This table gives the effective electron masses for 13 crystals of space group Cm. The values come from calculations with r2SCAN+rVV10, done in VASP 6.6.1. These calculations start from structures relaxed with PBE. The mean atomic mass depends only on the formula, not on the calculations.

```
crystal,mean atomic mass (u),electron mass (mₑ)
Al3GaB2As4P2,44.5,0.289
ScAlO3,24.0,2.148
CsLiH4SO5,21.3,1.163
AlBN2,16.5,0.763
Al3GaB2As6,51.8,0.239
Al2GaInO6,33.5,0.305
ScInSe3,79.3,0.184
Al6Sb3AsP2,55.3,0.156
ScAlInN3,38.1,0.266
AlGaInN3,42.3,0.173
MgZnO2,30.4,0.288
Al3GaB2As5P,48.2,0.291
Cd2TeS,96.1,0.105
```

The mean atomic mass and the effective electron mass tend to move in opposite directions. Where the mean atomic mass is higher, the effective electron mass is mostly smaller. Compare Al3GaB2As5P with ScAlInN3. The mean atomic mass is higher for Al3GaB2As5P (48.2 u) than for ScAlInN3 (38.1 u). Still, the effective electron mass of Al3GaB2As5P is larger, at 0.291 mₑ against 0.266 mₑ.